**Films that contain phosphorus: ionisation energy, electron affinity and minimum direct gap**

The table lists the ionisation energy, electron affinity and minimum direct gap of 8 films that contain phosphorus, as calculated with LDA in PySCF. The calculations were based on structures previously relaxed with PBE.

```
crystal         crystal structure                    film  ionisation energy (eV)  electron affinity (eV)  minimum direct gap (eV)
Ga5As3P2(110)                   –  10 Å, P at the surface                     5.3                    4.45                      0.8
InP(110)              zinc blende                  10.5 Å                     5.4                    4.55                      0.9
InBP2(11-20)                 P3m1                   7.3 Å                     5.1                    4.50                      1.0
AlIn2As2P(010)                 Cm                   8.4 Å                     5.3                    4.14                      1.2
BP(110)               zinc blende                   9.6 Å                     5.8                    5.31                      1.4
AlP(110)              zinc blende                  11.7 Å                     6.1                    4.82                      1.7
Al2InP3(11-20)               P3m1                   4.0 Å                     6.1                    3.94                      2.2
Al5AsP4(11-20)                R3m                   3.9 Å                     6.3                    4.12                      2.2
```

Averaged over the 4 crystals that contain aluminium, the minimum direct gap is 1.8 eV. Over the other crystals it is 1.0 eV. Crystals with a larger minimum direct gap tend to have a higher ionisation energy as well. An exception is InBP2(11-20): its minimum direct gap is larger than that of Ga5As3P2(110) (1.0 eV against 0.8 eV), yet its ionisation energy is lower (5.1 eV against 5.3 eV).